For 13 crystals that contain selenium I calculated the volume per atom, density and formation energy with PBEsol, using Quantum ESPRESSO, and collected the results below. Mean atomic mass is listed for reference. It follows from the formula.

| crystal | volume per atom (Å³) | density (g/cm³) | formation energy (eV/atom) | mean atomic mass (u) |
|---|---|---|---|---|
| HgSe (rock salt) | 22.695 | 10.23 | -0.1047 | 140 |
| Pb4Te2SeS (Pmm2) | 30.135 | 8.23 | -0.4348 | 149 |
| ZnHg3Se2S2 (Cm) | 25.435 | 7.26 | -0.2992 | 111 |
| Cd4Hg4TeSe4S3 (R3m) | 27.955 | 6.65 | -0.3530 | 112 |
| ZnCd2Hg2Se5 (Imm2) | 27.218 | 6.63 | -0.4190 | 109 |
| TaAlSe4 (I4_1md) | 22.796 | 6.36 | -0.5776 | 87 |
| AlGaIn2Se6 (R3) | 22.931 | 5.79 | -0.5264 | 80 |
| ZrTiSe4 (P-4m2) | 21.932 | 5.74 | -0.9306 | 76 |
| GaCuSe2 (R-3m) | 22.330 | 5.41 | -0.1902 | 73 |
| AlGaSe3 (R-3) | 20.744 | 5.34 | -0.6159 | 67 |
| Cs2CdSe2O6 (R-3m) | 18.342 | 5.20 | -1.3440 | 57 |
| Zn2CdSeS2 (I-4m2) | 21.997 | 4.86 | -0.6934 | 64 |
| SiSe2 (I-42d) | 25.402 | 4.05 | -0.4055 | 62 |

The largest volume per atom belongs to Pb4Te2SeS (30.135 Å³), the smallest to Cs2CdSe2O6 (18.342 Å³). As a rule, though with exceptions, the volume per atom is larger where the mean atomic mass is higher. This does not hold for ZrTiSe4 and SiSe2, though: the mean atomic mass of ZrTiSe4 is higher (76 u compared with 62 u), yet its volume per atom is smaller than that of SiSe2 (21.932 Å³ compared with 25.402 Å³).